# Crystals with the fcc structure: Drude plasma energy and density of states near the Fermi level

For 7 crystals with the fcc structure, the Drude plasma energy and density of states near the Fermi level given here were computed at the AM05 level using SIESTA 5.4.2.

| crystal | Drude plasma energy (eV) | DOS within 0.2 eV of the Fermi level (states/eV per atom) |
|---|---|---|
| Ag | 9.300 | 0.3 |
| Cu | 9.297 | 0.3 |
| Al | 12.363 | 0.4 |
| Li | 6.667 | 0.5 |
| Hf | 6.676 | 1.4 |
| Zr | 6.841 | 1.4 |
| Ti | 5.954 | 1.7 |

Taken as a whole, the entries with a higher density of states near the Fermi level show a lower Drude plasma energy in most cases. The trend does not hold for Al and Cu. Although the density of states near the Fermi level of Al is higher (0.4 states/eV per atom compared with 0.3 states/eV per atom), its Drude plasma energy of 12.363 eV is higher than the 9.297 eV of Cu.